For 14 crystals of space group Cm, the mean nearest-neighbour distance, bulk modulus and Poisson's ratio given here were calculated with PBEsol, using the unnamed plane-wave code.

```
crystal,mean nearest-neighbour distance (Å),bulk modulus (GPa),Poisson's ratio
K2Li3TlI3Br3,2.9786,19.38,0.33
KLi3Tl2I3Br3,2.9723,20.39,0.31
GeSn2TeSe3,2.7850,46.56,0.35
Sn4Se5S3,2.6346,37.00,0.24
VMoSiGe3,2.6119,172.64,0.19
Cd2SeS,2.5490,56.32,0.37
ZnCd2HgSe4,2.5366,53.31,0.36
AlGaIn4As6,2.5137,59.43,0.28
Ga3In3SbAs5,2.5121,58.00,0.28
Zn3Al3Sb2AsSe3,2.4720,58.96,0.28
Zn3Al3SbAs2Se3,2.4489,63.33,0.28
AlInBSb3,2.4380,59.56,0.27
ZnAlCuSe3,2.3856,69.72,0.32
Cu2GeSe3,2.3655,68.60,0.38
```

The mean nearest-neighbour distance and the bulk modulus tend to move in opposite directions: where the mean nearest-neighbour distance is larger, the bulk modulus is mostly lower. An exception is VMoSiGe3 compared with Zn3Al3Sb2AsSe3: its mean nearest-neighbour distance is larger, 2.6119 Å against 2.4720 Å, yet its bulk modulus, 172.64 GPa, is higher than the 58.96 GPa of Zn3Al3Sb2AsSe3. Averaged over the 3 crystals that contain germanium, the bulk modulus is 95.93 GPa. For the others it is 50.49 GPa. A similar mean nearest-neighbour distance does not imply a similar bulk modulus: Sn4Se5S3 and VMoSiGe3, at 2.6346 Å and 2.6119 Å, have bulk modulus values of 37.00 GPa and 172.64 GPa. With 172.64 GPa, VMoSiGe3 shows the highest bulk modulus of the set, while K2Li3TlI3Br3, with 19.38 GPa, shows the lowest.